The values below are calculated with AM05 in SIESTA and cover the density of states near the Fermi level and Fermi velocity of 15 crystals of space group P4/mmm. Before these calculations, the crystal structures are relaxed with PBEsol. Only the mean atomic mass derives from the formula itself, not from the calculations.

| crystal | mean atomic mass (u) | DOS within 0.2 eV of the Fermi level (states/eV per atom) | mean Fermi velocity (×10⁵ m/s) |
|---|---|---|---|
| TiTaC2 | 63 | 0.3 | 7.094 |
| NiRuSi2 | 54 | 0.3 | 4.731 |
| Al2PtRh | 88 | 0.4 | 6.238 |
| FeNi | 57 | 0.6 | 4.515 |
| FePt | 125 | 0.6 | 5.183 |
| NbVN2 | 43 | 0.7 | 4.893 |
| TiRu2Mo | 86 | 0.7 | 4.404 |
| ZrVN2 | 43 | 0.7 | 4.343 |
| TiNbRu2 | 86 | 0.8 | 3.555 |
| VWN2 | 66 | 0.8 | 4.396 |
| VMoN2 | 44 | 0.8 | 3.989 |
| Hf2CoCu | 120 | 0.8 | 3.887 |
| Ta2CoCu | 121 | 0.9 | 4.169 |
| Nb2CoCu | 77 | 0.9 | 3.202 |
| Ti2CoCu | 55 | 1.1 | 2.778 |

TiTaC2 has the highest Fermi velocity in the table (7.094 ×10⁵ m/s), and Ti2CoCu has the lowest Fermi velocity (2.778 ×10⁵ m/s). The density of states near the Fermi level mostly decreases as the Fermi velocity increases: a higher Fermi velocity usually comes with a lower density of states near the Fermi level. Compared with TiNbRu2, Ta2CoCu has a higher Fermi velocity (4.169 ×10⁵ m/s against 3.555 ×10⁵ m/s) but a higher density of states near the Fermi level (0.9 states/eV per atom against 0.8 states/eV per atom), contrary to the trend. For the 4 crystals that contain copper, we find a mean Fermi velocity of 3.509 ×10⁵ m/s. The remaining crystals average 4.849 ×10⁵ m/s.